Covered here: 11 crystals of space group I-4m2, each with its Young's modulus, minimum optical phonon frequency and longitudinal speed of sound as calculated by PET-OMAD-S in UPET 0.3.1.

\begin{tabular}{lrrr}
\hline
crystal & Young's modulus (GPa) & min. optical phonon at Γ (cm⁻¹) & longitudinal speed of sound (km/s) \\
\hline
AlB2AsP2 & 181 & 144.6 & 7.96 \\
YAl2In2N5 & 138 & 71.5 & 6.37 \\
Al5As2P3 & 102 & 75.4 & 6.66 \\
AlIn2Sb2N & 62 & 44.1 & 4.10 \\
In3SbP2 & 61 & 43.9 & 4.06 \\
In5Sb2P3 & 60 & 33.9 & 4.00 \\
AlIn2Sb3 & 60 & 45.4 & 3.81 \\
Hg5SeS4 & 38 & 16.3 & 3.10 \\
Cd2HgTe2Se & 34 & 21.1 & 3.02 \\
KLiZnTe2 & 28 & 70.0 & 2.89 \\
MgHg2Te3 & 23 & 10.9 & 2.69 \\
\hline
\end{tabular}

Across the table, minimum optical phonon frequency mostly increases along with Young's modulus, so a higher Young's modulus tends to mean a higher minimum optical phonon frequency. Consider In5Sb2P3 and KLiZnTe2. Although the Young's modulus of In5Sb2P3 is higher (60 GPa against 28 GPa), its minimum optical phonon frequency is lower: 33.9 cm⁻¹ against 70.0 cm⁻¹. Crystals that contain mercury, 3 in all, reach a mean minimum optical phonon frequency of 16.1 cm⁻¹. The remaining ones come to 66.1 cm⁻¹.